### Transverse speed of sound, estimated Vickers hardness and mean nearest-neighbour distance of crystals that contain arsenic

A table of 9 crystals that contain arsenic is given below, with the transverse speed of sound, estimated Vickers hardness and mean nearest-neighbour distance of each. These quantities were computed with SevenNet-l3i5, and SevenNet was used for the calculations.

```
crystal        structure  transverse speed of sound (km/s)  estimated Vickers hardness (GPa)  mean nearest-neighbour distance (Å)
Al5AsP4             Imm2                               3.9                              5.97                               2.3844
Al5AsP4              R3m                               3.9                              5.94                               2.3855
AlInAsP             P3m1                               2.8                              4.87                               2.4672
Al4In4SbAs3P4         Cm                               2.7                              4.57                               2.4770
Al3BSb3As            R3m                               2.4                              3.83                               2.4882
Ga2SbAs            P-4m2                               2.1                              3.53                               2.5567
GaInAsN               Pm                               2.0                              3.42                               2.1811
AlIn4SbAs4            Cm                               2.0                              3.19                               2.6195
In5Sb2As2P          Imm2                               1.9                              2.89                               2.6880
```

A larger mean nearest-neighbour distance mostly goes with a lower estimated Vickers hardness in this table, but not in every case. An exception to this tendency is formed by AlInAsP and GaInAsN. The mean nearest-neighbour distance of AlInAsP is larger (2.4672 Å against 2.1811 Å), yet its estimated Vickers hardness (4.87 GPa) is higher than that of GaInAsN (3.42 GPa). For In5Sb2As2P, the mean nearest-neighbour distance is largest in the table, at 2.6880 Å. For GaInAsN, it is smallest, at 2.1811 Å.